**Crystals that contain vanadium: density, mean nearest-neighbour distance and formation energy**

For 12 crystals that contain vanadium we computed the density, mean nearest-neighbour distance and formation energy at the PBEsol level in the unnamed plane-wave code. The results are given in the following table. Whether all of these crystals can be made is not something these calculations show, and a few exist only on paper.

```json
[
  {"crystal": "TaVAl6", "structure": "P4/mmm", "density (g/cm³)": 5.443, "mean nearest-neighbour distance (Å)": 2.678, "formation energy (eV/atom)": -0.2994},
  {"crystal": "TaV2N3", "structure": "P-6m2", "density (g/cm³)": 9.794, "mean nearest-neighbour distance (Å)": 2.090, "formation energy (eV/atom)": -1.3010},
  {"crystal": "VMoSn2S8", "structure": "C2/m", "density (g/cm³)": 4.136, "mean nearest-neighbour distance (Å)": 2.395, "formation energy (eV/atom)": -0.5428},
  {"crystal": "Ta6VC7", "structure": "Immm", "density (g/cm³)": 13.559, "mean nearest-neighbour distance (Å)": 2.186, "formation energy (eV/atom)": -0.6449},
  {"crystal": "Ti2VGe6", "structure": "C222", "density (g/cm³)": 7.151, "mean nearest-neighbour distance (Å)": 2.613, "formation energy (eV/atom)": -0.4367},
  {"crystal": "Zr2Ti2VN5", "structure": "Imm2", "density (g/cm³)": 6.486, "mean nearest-neighbour distance (Å)": 2.131, "formation energy (eV/atom)": -1.6954},
  {"crystal": "ZrTaNbVC4", "structure": "R3m", "density (g/cm³)": 8.900, "mean nearest-neighbour distance (Å)": 2.190, "formation energy (eV/atom)": -0.6607},
  {"crystal": "HfTi2VSi8", "structure": "Cm", "density (g/cm³)": 5.393, "mean nearest-neighbour distance (Å)": 2.485, "formation energy (eV/atom)": -0.5795},
  {"crystal": "Ta2VC3", "structure": "Immm", "density (g/cm³)": 12.047, "mean nearest-neighbour distance (Å)": 2.154, "formation energy (eV/atom)": -0.5977},
  {"crystal": "V3MoO8", "structure": "C2/m", "density (g/cm³)": 5.233, "mean nearest-neighbour distance (Å)": 1.923, "formation energy (eV/atom)": -2.3050},
  {"crystal": "VGa3O7", "structure": "R3m", "density (g/cm³)": 4.709, "mean nearest-neighbour distance (Å)": 1.798, "formation energy (eV/atom)": -2.0459},
  {"crystal": "Nb4VC2N3", "structure": "P-6m2", "density (g/cm³)": 7.749, "mean nearest-neighbour distance (Å)": 2.181, "formation energy (eV/atom)": -0.8770}
]
```

The highest formation energy in the table belongs to TaVAl6 (−0.2994 eV/atom), and the lowest to V3MoO8 (−2.3050 eV/atom). Broadly speaking, the crystals whose mean nearest-neighbour distance is larger are also the ones whose formation energy is higher. One exception is ZrTaNbVC4 compared with Ta2VC3: ZrTaNbVC4 has the larger mean nearest-neighbour distance of the two (2.190 Å against 2.154 Å), yet its formation energy is lower (−0.6607 eV/atom against −0.5977 eV/atom). For Zr2Ti2VN5 the mean nearest-neighbour distance is 2.131 Å and for Ta2VC3 it is 2.154 Å, which is nearly the same. The formation energies differ clearly, though, at −1.6954 eV/atom and −0.5977 eV/atom.